The table below lists the substitution energy, distance to the site's neighbours and change in volume per atom of 12 point defects in crystals that contain lithium, as calculated with PBEsol in GPAW.

| crystal | crystal structure | defect | substitution energy (eV) | mean distance to neighbours (Å) | change in volume (%) |
|---|---|---|---|---|---|
| LiCl | R-3m | Cd-doped, +1% biaxial strain in the (111) plane, cell of 32 atoms | 4.0 | 2.766 | 2.8 |
| Li2Mg3As2Se | P4/mmm | Bi-doped, cell of 32 atoms | 3.3 | 2.804 | 2.8 |
| Li2BrCl | Imma | I-doped, cell of 32 atoms | 0.8 | 2.795 | 2.3 |
| LiTlNi2 | P6_3/mmc | Ag-doped, cell of 24 atoms | 0.7 | 2.556 | 1.4 |
| LiZnSb | P6_3mc | Ga-doped, cell of 24 atoms | 0.7 | 2.820 | 1.4 |
| Li2AlInSe4 | I-4 | Hg-doped, cell of 32 atoms | 2.9 | 2.638 | 1.2 |
| LiSb | P4/mmm | Ga-doped, cell of 32 atoms | 1.4 | 3.124 | 1.1 |
| LiFeP | P4/nmm | Ni-doped, cell of 24 atoms | -0.3 | 2.243 | -0.1 |
| Li15Si4 | I-43d | As-doped, cell of 38 atoms | -1.9 | 2.760 | -0.1 |
| LiPd2Sn | Heusler | Co-doped, cell of 32 atoms | 1.4 | 2.650 | -1.0 |
| Li3LaMn2 | P6/mmm | Lu-doped, cell of 36 atoms | 0.3 | 2.922 | -1.5 |
| NaLi6Sc | R-3m | Zn-doped, cell of 32 atoms | -0.8 | 2.842 | -1.6 |

Cd-doped LiCl shows the highest substitution energy in the table (4.0 eV), while the lowest belongs to As-doped Li15Si4 (-1.9 eV). On the whole, the crystals with the higher substitution energy are also those with the larger change in volume per atom. Compare Hg-doped Li2AlInSe4 with I-doped Li2BrCl. The substitution energy is higher for Hg-doped Li2AlInSe4 (2.9 eV, against 0.8 eV), while the change in volume per atom of Hg-doped Li2AlInSe4 is smaller (1.2 %, against 2.3 %). The energies listed are for neutral defects, where atoms are exchanged with the pure elements.